### Films with (311) faces: mean nearest-neighbour distance and surface energy

Using GPAW 26.7.0 and PBE, the mean nearest-neighbour distance and surface energy were calculated for 7 films with (311) faces, as listed in the table below.

| crystal | crystal structure | film | mean nearest-neighbour distance (Å) | surface energy (J/m²) |
|---|---|---|---|---|
| In(311) | fcc | 10.1 Å | 3.1860 | 0.3 |
| Li2Te(311) | antifluorite | 11.8 Å | 2.6862 | 0.5 |
| Ag(311) | fcc | 12.5 Å | 2.8802 | 0.8 |
| Au(311) | fcc | 13.8 Å | 2.8823 | 0.9 |
| SrF2(311) | fluorite | 5.3 Å | 2.3199 | 0.9 |
| Be2B(311) | antifluorite | 11.0 Å | 1.9164 | 3.0 |
| W(311) | bcc | 5.8 Å | 2.6018 | 3.7 |

W(311) has the highest surface energy in the table, at 3.7 J/m², and In(311) the lowest, at 0.3 J/m². In general, where the surface energy is higher, the mean nearest-neighbour distance is smaller, with some exceptions. It does not hold for Au(311) and Li2Te(311). Here the crystal with the higher surface energy, Au(311) (0.9 J/m² against 0.5 J/m²), is also the one whose mean nearest-neighbour distance is larger (2.8823 Å against 2.6862 Å).